**Calculated band gaps for crystals that contain chlorine**

The table below lists the band gaps of 10 crystals that contain chlorine, calculated with rSCAN in GPAW. Each crystal structure was first relaxed with r2SCAN, and the calculations were then performed on the relaxed structures. Note the mean atomic mass column: it comes straight from the formula rather than from the calculations.

| crystal | structure | mean atomic mass (u) | band gap (eV) |
|---|---|---|---|
| NaClO4 | F-43m | 20 | 5.3 |
| K3ScCl6 | Fm-3m | 37 | 4.5 |
| K2TiCl6 | Fm-3m | 38 | 2.4 |
| Rb2SnCl6 | Fm-3m | 56 | 3.0 |
| K2ICl | P4/mmm | 60 | 4.8 |
| Rb2PtCl6 | Fm-3m | 64 | 2.1 |
| Cs2AgBiCl6 | Fm-3m | 80 | 2.2 |
| CsRbPdBr5Cl | Imm2 | 84 | 0.7 |
| In2ICl | P4/mmm | 98 | 1.0 |
| Tl2ICl | P4/mmm | 143 | 2.0 |

Crystals with a higher mean atomic mass tend to have a smaller band gap, although the trend is not perfect. Compare K2ICl with K2TiCl6: K2ICl has the higher mean atomic mass (60 u against 38 u) but the larger band gap (4.8 eV against 2.4 eV).